**Calculated effective hole mass, band gap and effective electron mass for crystals of space group C2/m**

This table covers 7 crystals of space group C2/m. Its columns give the effective hole mass, band gap and effective electron mass. The numbers come from r2SCAN calculations run in VASP 6.6.1. Before these calculations, the structures were relaxed. The method used for that step was PBE. The column with the mean atomic mass needs no calculation. You can get it from the formula alone.

| crystal | hole mass (mₑ) | band gap (eV) | mean atomic mass (u) | electron mass (mₑ) |
|---|---|---|---|---|
| Bi4TeSeO4 | 0.392 | 0.3 | 110.65 | 0.159 |
| Pb6Te5O | 0.203 | 0.9 | 158.10 | 0.183 |
| Mg4ZnSe5 | 0.552 | 1.6 | 55.75 | 0.311 |
| Mg4ZnO5 | 1.259 | 4.1 | 24.26 | 0.341 |
| Mg4ZnS5 | 0.652 | 2.4 | 32.29 | 0.386 |
| Sc4InN5 | 0.530 | 1.1 | 36.47 | 0.421 |
| Li3SbAs2O6 | 1.423 | 0.8 | 32.37 | 0.434 |

The band gap and the mean atomic mass tend to move in opposite directions. Where the band gap is larger, the mean atomic mass is usually lower. A few crystals may not follow this. Be careful with this trend. For Mg4ZnSe5, the band gap is 1.6 eV and the mean atomic mass is 55.75 u. For Li3SbAs2O6, the band gap is 0.8 eV and the mean atomic mass is 32.37 u. Here the larger band gap comes with a mean atomic mass that is higher. Follow the band gap along Mg4ZnO5 4.1 eV, Mg4ZnS5 2.4 eV, Mg4ZnSe5 1.6 eV. It decreases each time the changing element moves one row down its group.